Calculated quantities: formation energy and maximum atomic spin moment. Set: 6 crystals of two elements. Method: PBEsol. Program: VASP 6.6.1. Mean atomic mass is listed for reference. It is determined by the formula and not by the calculations.

| crystal | structure | formation energy (eV/atom) | mean atomic mass (u) | max. spin moment of an atom (μB) |
|---|---|---|---|---|
| FeAg3 | Pmm2 | 0.3002 | 95 | 2.9 |
| FeHg13 | C2/m | 0.0986 | 190 | 2.7 |
| ErV | WC type | 0.6285 | 109 | 2.4 |
| Cd2Co | Fddd | 0.1903 | 95 | 1.2 |
| NiPt2 | I4/mmm | -0.0656 | 150 | 0.8 |
| V3Al | Pm-3n | -0.1289 | 45 | 0.2 |

The largest maximum atomic spin moment in the table belongs to FeAg3 (2.9 μB), the smallest to V3Al (0.2 μB). The data show a tendency for a larger maximum atomic spin moment to go with a higher formation energy. The tendency does not hold for FeAg3 compared with ErV. Although the maximum atomic spin moment of FeAg3 is larger (2.9 μB against 2.4 μB), its formation energy, 0.3002 eV/atom, is lower than the 0.6285 eV/atom of ErV.